Using the unnamed code, the density, band gap and mean nearest-neighbour distance of 14 crystals of space group Pbca were calculated with PBEsol. The results are set out in the table below.

| crystal | density (g/cm³) | band gap (eV) | mean nearest-neighbour distance (Å) |
|---|---|---|---|
| AuSn2 | 10.02 | 0.0 | 2.7372 |
| NbBi2O6 | 8.31 | 0.0 | 2.0880 |
| LaTaO4 | 7.77 | 2.6 | 2.0363 |
| SnO2 | 6.55 | 1.2 | 2.0525 |
| NbO2 | 6.52 | 0.0 | 2.0465 |
| ZnAs | 6.13 | 0.2 | 2.4444 |
| GeO2 | 5.91 | 2.0 | 1.8752 |
| NbSb2O6 | 5.86 | 0.0 | 2.0123 |
| SnSe2 | 5.41 | 0.0 | 2.5850 |
| PdS2 | 5.02 | 0.0 | 2.1677 |
| NbAs2O6 | 4.70 | 0.0 | 1.8353 |
| VO2 | 4.61 | 0.0 | 1.8252 |
| TiO2 | 4.16 | 2.3 | 1.8746 |
| NbP2O6 | 3.56 | 0.0 | 1.7053 |

As a rule, though not always, the crystals whose density is higher are also those whose mean nearest-neighbour distance is larger. Compare LaTaO4 with SnSe2. The density of LaTaO4 is 7.77 g/cm³, that of SnSe2 5.41 g/cm³, and yet the mean nearest-neighbour distance of LaTaO4 (2.0363 Å) is smaller than that of SnSe2 (2.5850 Å). Looking down the column for density, we find the highest value for AuSn2 (10.02 g/cm³) and the lowest for NbP2O6 (3.56 g/cm³). Along NbP2O6 3.56 g/cm³, NbAs2O6 4.70 g/cm³, NbSb2O6 5.86 g/cm³, NbBi2O6 8.31 g/cm³, where one element moves down its group while the rest stay the same, the density increases step by step. Averaged over the 3 crystals that contain tin, the density is 7.33 g/cm³. Over the remaining crystals it is 5.69 g/cm³. Band gaps calculated with PBEsol are usually smaller than measured ones.